Crystals that contain arsenic and their calculated bulk modulus, mean nearest-neighbour distance, formation energy and Debye temperature

This table gives the bulk modulus, mean nearest-neighbour distance, formation energy and Debye temperature of 13 crystals that contain arsenic as calculated with PBEsol in the unnamed plane-wave code.

<table>
<tr><th>crystal</th><th>structure</th><th>bulk modulus (GPa)</th><th>mean nearest-neighbour distance (Å)</th><th>formation energy (eV/atom)</th><th>elastic Debye temperature (K)</th></tr>
<tr><td>Mn2FeAs6C6</td><td>P-31m</td><td>25.5</td><td>1.860</td><td>1.3586</td><td>147.52</td></tr>
<tr><td>Cd2Ge2As3P</td><td>C2</td><td>63.3</td><td>2.432</td><td>-0.0640</td><td>274.14</td></tr>
<tr><td>Ga3In3Sb5As</td><td>Cm</td><td>48.5</td><td>2.615</td><td>-0.1054</td><td>224.29</td></tr>
<tr><td>In5SbAs3P</td><td>R3m</td><td>53.9</td><td>2.626</td><td>-0.1462</td><td>229.64</td></tr>
<tr><td>ZnGa2SiAs4</td><td>I-42m</td><td>72.1</td><td>2.397</td><td>-0.2438</td><td>348.19</td></tr>
<tr><td>AlGaIn3As5</td><td>Cm</td><td>60.9</td><td>2.509</td><td>-0.2571</td><td>275.04</td></tr>
<tr><td>ZnInAsTe</td><td>R3m</td><td>52.3</td><td>2.528</td><td>-0.2884</td><td>228.04</td></tr>
<tr><td>V4Fe4BiAs3</td><td>P-43m</td><td>191.9</td><td>2.375</td><td>-0.3056</td><td>412.86</td></tr>
<tr><td>Al2Ga4As5P</td><td>C222</td><td>72.6</td><td>2.419</td><td>-0.3669</td><td>360.51</td></tr>
<tr><td>Al3As2P</td><td>P3m1</td><td>76.8</td><td>2.411</td><td>-0.4777</td><td>420.10</td></tr>
<tr><td>Al4AsP3</td><td>P-43m</td><td>83.1</td><td>2.384</td><td>-0.5386</td><td>483.53</td></tr>
<tr><td>Al5AsN4</td><td>I-4</td><td>159.7</td><td>1.957</td><td>-1.0579</td><td>703.50</td></tr>
<tr><td>Ac4AsPH4Br2</td><td>C2/m</td><td>55.8</td><td>2.688</td><td>-1.2845</td><td>267.59</td></tr>
</table>

No crystal here exceeds Al5AsN4 in Debye temperature, which reaches 703.50 K, and none falls below Mn2FeAs6C6, which comes to 147.52 K. In most pairs of crystals, the one with the higher Debye temperature also has the higher bulk modulus. The Debye temperature of Al4AsP3 is higher than that of V4Fe4BiAs3, 483.53 K compared with 412.86 K, and still its bulk modulus is lower: 83.1 GPa for Al4AsP3, 191.9 GPa for V4Fe4BiAs3. V4Fe4BiAs3 and Al3As2P have nearly the same Debye temperature, 412.86 K and 420.10 K, but clearly different bulk modulus: 191.9 GPa against 76.8 GPa. For the 5 crystals that contain aluminium, the Debye temperature averages 448.54 K. The others average 266.53 K.